Crystals that contain fluorine: maximum atomic spin moment and band gap on the k-point mesh

For this exercise we computed the maximum atomic spin moment and band gap on the k-point mesh of 13 crystals that contain fluorine with r2SCAN, using VASP, and collected the results in the following table. All calculations start from structures that were relaxed with PBE+U in a previous step. Gaps under 0.1 eV are given as zero. Only the mean atomic mass stands apart here, as it is obtained from the formula and not from the calculations.

```
crystal      structure  max. spin moment of an atom (μB)  gap on the k-point mesh (eV)  mean atomic mass (u)
VFeAu2F7          Imma                              3.83                          0.00                  57.6
CrBiO2F2          C2/c                              2.83                          1.63                  55.2
FeAgPbF6         P-31c                              4.28                          1.56                  53.9
Cs3MnNi2F9    P6_3/mmc                              4.59                          3.02                  49.5
Cs4Mg3MnF12       R-3m                              4.64                          4.67                  44.4
KLuCo2F8          I422                              2.77                          1.77                  40.3
RbCoRhF6          Imma                              2.75                          0.71                  40.1
Cs2CrNi3F12       R-3m                              2.83                          0.00                  40.1
CdFeCuF6         P-31c                              4.12                          0.13                  38.4
Li2FeHgF7         Imma                              4.29                          2.31                  36.7
Sr2Mn3F10         C2/m                              4.61                          3.00                  35.3
Li2VCdF7          Imma                              1.85                          0.89                  28.2
Li2MgFeF7         Ima2                              4.31                          2.75                  20.6
```

Of all the crystals here, Cs4Mg3MnF12 has the largest maximum atomic spin moment (4.64 μB), while Li2VCdF7 has the smallest (1.85 μB). On the whole, the maximum atomic spin moment rises along with the band gap on the k-point mesh: where the band gap on the k-point mesh is larger, the maximum atomic spin moment is usually larger too. Contrary to this tendency, KLuCo2F8 has a larger band gap on the k-point mesh than CdFeCuF6 (1.77 eV against 0.13 eV), while its maximum atomic spin moment is smaller (2.77 μB against 4.12 μB). Another counterexample is found in Li2VCdF7 and VFeAu2F7, since Li2VCdF7 has the larger band gap on the k-point mesh of the two (0.89 eV, compared with 0.00 eV for VFeAu2F7) and yet its maximum atomic spin moment, 1.85 μB, is smaller than the 3.83 μB of VFeAu2F7. Averaged over the 3 crystals that contain manganese, the maximum atomic spin moment comes to 4.61 μB, compared with 3.39 μB for the rest of the table.